For this numerical experiment the formation energy, density and mean nearest-neighbour distance of 9 crystals of three elements were calculated with LDA, using SIESTA, and the results are collected in the following table. The column giving the mean atomic mass is determined by the formula of each crystal rather than by the calculations.

| crystal | formation energy (eV/atom) | mean atomic mass (u) | density (g/cm³) | mean nearest-neighbour distance (Å) |
|---|---|---|---|---|
| CrWO6 (P4cc) | −2.16 | 41.48 | 5.83 | 1.727 |
| CaCuP (P6_3/mmc) | −0.94 | 44.87 | 4.30 | 2.518 |
| Zr3HfO8 (Amm2) | −4.04 | 48.35 | 7.44 | 2.070 |
| Mo2SiC (P-6m2) | −0.17 | 58.00 | 7.94 | 2.271 |
| Li2AgSb (F-43m) | −0.50 | 60.88 | 5.91 | 2.811 |
| Cu2WS4 (I-42m) | −0.51 | 62.74 | 5.33 | 2.246 |
| MoSiGe (I4mm) | −0.36 | 65.55 | 7.81 | 2.612 |
| MgPbSe2 (P-6m2) | −0.62 | 97.36 | 5.07 | 2.645 |
| Au4GeC2 (R3m) | 1.20 | 126.36 | 13.80 | 2.272 |

Within the table, Au4GeC2 has the highest formation energy, at 1.20 eV/atom, while Zr3HfO8 has the lowest, at −4.04 eV/atom. The mean atomic mass and the formation energy broadly rise together: crystals whose mean atomic mass is higher usually also have a higher formation energy. One pair that departs from this trend is MgPbSe2 and Mo2SiC. Although the mean atomic mass of MgPbSe2 is higher (97.36 u compared with 58.00 u), its formation energy of −0.62 eV/atom is lower than the −0.17 eV/atom found for Mo2SiC. As a rule, LDA yields slightly smaller volumes than measurement, which leads to slightly high densities.